Films that contain indium and their calculated ionisation energy, band gap, mean nearest-neighbour distance and electron affinity

Listed here are 8 films that contain indium with their ionisation energy, band gap, mean nearest-neighbour distance and electron affinity, calculated at the PBEsol level using VASP 6.6.1.

\begin{tabular}{lrrrrrr}
\hline
crystal & crystal structure & film & ionisation energy (eV) & band gap (eV) & mean nearest-neighbour distance (Å) & electron affinity (eV) \\
\hline
ScAlIn2N4(11-20) & – & 7 Å, Al at the surface & 5.619 & 1.396 & 1.946 & 4.2 \\
Sc5InN6(100) & C2/m & 6.8 Å & 3.779 & 0.720 & 2.207 & 3.1 \\
In3As2N(100) & Imm2 & 6.0 Å & 5.022 & 0.637 & 2.295 & 4.4 \\
AlIn2AsP2(010) & Cm & 8.2 Å & 5.287 & 1.245 & 2.427 & 4.0 \\
AlInSbAs(11-20) & R3m & 4.3 Å & 5.210 & 1.506 & 2.531 & 3.7 \\
In5As2P3(110) & – & 10 Å, As at the surface & 4.927 & 0.854 & 2.539 & 4.1 \\
AlIn4As5(100) & I-4m2 & 6.4 Å & 4.950 & 0.247 & 2.582 & 4.7 \\
SrIn2P2(11-20) & P6\_3/mmc & 8.2 Å & 3.667 & 0.360 & 2.596 & 3.3 \\
\hline
\end{tabular}

The table shows a general trend of larger band gaps in crystals with higher ionisation energies. Compared with In5As2P3(110), In3As2N(100) has a higher ionisation energy, 5.022 eV against 4.927 eV. Its band gap, however, is smaller: 0.637 eV for In3As2N(100) and 0.854 eV for In5As2P3(110). The 4 crystals that contain aluminium have a mean band gap of 1.099 eV, and the others one of 0.643 eV.